# Aluminium vacancies: maximum atomic spin moment and outward shift of the neighbours

Below are 15 aluminium vacancies. For each one, the table gives maximum atomic spin moment and outward shift of the neighbours. The values come from r2SCAN calculations in VASP.

```
crystal	crystal structure	defect	max. spin moment of an atom (μB)	mean outward shift of neighbours (Å)
AlIn2N3	P3m1	Al vacancy (site 1 of 2), cell of 35 atoms	0.54	0.56
ScAl2InN4	P3m1	Al vacancy (site 2 of 2), cell of 31 atoms	0.56	0.32
ScAl3Ga4N8	Pm	Al vacancy (site 3 of 3), cell of 31 atoms	0.56	0.26
ScAlO3	R32	Al vacancy, cell of 39 atoms	0.59	0.24
ScAlN2	P4/mmm	Al vacancy, cell of 31 atoms	0.09	0.23
ScAl2InO6	R3	Al vacancy (site 2 of 2), cell of 39 atoms	0.50	0.21
Al3InO6	R3	Al vacancy (site 2 of 3), cell of 39 atoms	0.53	0.20
AlN	zinc blende	Al vacancy, cell of 53 atoms	0.47	0.20
Al2SiO5	P-1	Al vacancy (site 3 of 4), cell of 31 atoms	0.46	0.17
Y2ScAlO6	R-3	Al vacancy, cell of 39 atoms	0.32	0.15
Al2O3	R-3	Al vacancy (site 1 of 3), cell of 39 atoms	0.32	0.13
LaYAl2O6	Imm2	Al vacancy, cell of 39 atoms	0.47	0.12
K2NaAlF6	Fm-3m	Al vacancy, cell of 39 atoms	0.46	0.01
Al4As3P	P-43m	Al vacancy, cell of 31 atoms	0.31	-0.01
AlNi3	Cu3Au type	Al vacancy, cell of 31 atoms	0.44	-0.04
```

Crystals with a larger outward shift of the neighbours mostly have a larger maximum atomic spin moment as well. Compare the Al vacancy in ScAlN2 with the Al vacancy in LaYAl2O6. The Al vacancy in ScAlN2 has the larger outward shift of the neighbours: 0.23 Å against 0.12 Å. Its maximum atomic spin moment is smaller, though: 0.09 μB against 0.47 μB. Group the crystals. 5 of them contain nitrogen, with a mean outward shift of the neighbours of 0.31 Å. The others give a mean of 0.12 Å.